Using LAK in VASP, the minimum direct gaps were calculated for 7 crystals of space group R-3m, and the results are tabulated below. Each structure had first been relaxed with r2SCAN. The mean atomic mass is not a calculated result but follows from the formula.

```
crystal     minimum direct gap (eV)  mean atomic mass (u)
TiSn3S8                         1.2                 55.04
MgCdSe2                         1.6                 73.66
GaInN2                          1.6                 53.14
NaAuBr2                         1.7                 94.94
NaRhO2                          2.1                 39.47
MgCdS2                          2.5                 50.21
Y4HfSi3O14                      5.3                 38.29
```

The minimum direct gap and the mean atomic mass broadly run in opposite directions: crystals with a larger minimum direct gap generally have a lower mean atomic mass. NaAuBr2 and TiSn3S8 run against this: NaAuBr2 has the larger minimum direct gap (1.7 eV against 1.2 eV), yet its mean atomic mass is higher, 94.94 u against 55.04 u.